The table below lists the effective hole mass and band gap of 6 crystals that contain sulfur, calculated at the LDA level with FLEUR MaX-R8.1. All calculations were carried out on structures that had been relaxed beforehand using PBE+D3(BJ). The column of mean atomic masses is derived from the formulas and is not a result of the calculations.

```
crystal	mean atomic mass (u)	hole mass (mₑ)	band gap (eV)
BiSbSe2S (R3m)	104	0.64	0.3
In4SeS3 (P3m1)	79	0.15	0.4
HfPtSe2S2 (P2/m)	99	0.49	0.4
Bi2S2BrCl (Pmn2_1)	100	0.74	1.7
HfPtS4 (P2/m)	84	0.55	0.5
Sn3SeS5 (P3m1)	66	0.54	0.6
```

In general, a larger effective hole mass goes along with a higher mean atomic mass in this set. This trend does not hold for every pair, however. Of Bi2S2BrCl and BiSbSe2S, Bi2S2BrCl has the larger effective hole mass (0.74 mₑ against 0.64 mₑ), yet its mean atomic mass (100 u) is lower than that of BiSbSe2S (104 u). The effective hole mass ranges from 0.15 mₑ for In4SeS3 to 0.74 mₑ for Bi2S2BrCl. Compared with measured values, the band gaps from LDA are usually smaller.